Crystals with the fluorite structure: lattice parameter a and band gap

Calculated lattice parameter a and band gap for 15 crystals with the fluorite structure follow. Method: MS2, program: VASP 6.6.1.

```
crystal   a (Å)  band gap (eV)
SrCl2    6.9982           5.99
AgSn2    6.6615           0.00
PtSn2    6.4278           0.00
IrSn2    6.3270           0.00
SrH2     5.8593           1.32
SrF2     5.8059           7.25
LaH2     5.6316           0.00
CdF2     5.4081           3.29
PrO2     5.3959           0.00
YH2      5.1865           0.00
ZrO2     5.0853           3.68
SnO2     5.0612           0.53
HfO2     5.0240           4.00
LuH2     4.9798           0.00
ScH2     4.7633           0.00
```

The table gives no clear connection between band gap and lattice parameter a. SrCl2 has the largest lattice parameter a, 6.9982 Å. ScH2 has the smallest, 4.7633 Å.

Lattice parameter a climbs steadily along the series ScH2 4.7633 Å, YH2 5.1865 Å, LaH2 5.6316 Å. For the 3 crystals that contain strontium, the mean lattice parameter a comes to 6.2211 Å. The other crystals give 5.4960 Å.